## Computed band gap, volume per atom and density for crystals that contain tellurium

Calculations with TPSS, carried out in VASP 6.6.1, provide the band gap, volume per atom and density of the 13 crystals that contain tellurium listed below. The mean atomic mass is included for reference. It is determined by the formula, not by the calculations.

```
crystal,structure,mean atomic mass (u),band gap (eV),volume per atom (Å³),density (g/cm³)
Mg3ZnTe4,P-43m,81,2.064,32.88,4.1
Rb2TeI6,Fm-3m,118,1.494,47.61,4.1
CaTe,rock salt,84,1.622,32.58,4.3
MgZnTe2,P3m1,86,1.439,31.71,4.5
SrTe,rock salt,108,1.817,37.88,4.7
TeSO6,R-3,32,1.378,9.79,5.4
Zn3Cd4Te7,Imm2,110,0.922,32.70,5.6
PbTe,zinc blende,167,0.798,49.49,5.6
Sn2TeSe,R-3m,111,0.000,29.76,6.2
CdHgTeSe,P3m1,130,0.000,33.38,6.5
ZnHgTeSe,R3m,118,0.000,29.50,6.6
RuTe2,Pnnm,119,0.369,23.16,8.5
Hf2TeN2,P-3m1,103,0.000,16.38,10.4
```

The data indicate that density and band gap tend to move in opposite directions. A higher density is mostly accompanied by a smaller band gap. The tendency is not followed by RuTe2 and Sn2TeSe. Here RuTe2 has the higher density, 8.5 g/cm³ compared with 6.2 g/cm³, while its band gap of 0.369 eV is larger than the value of 0.000 eV for Sn2TeSe.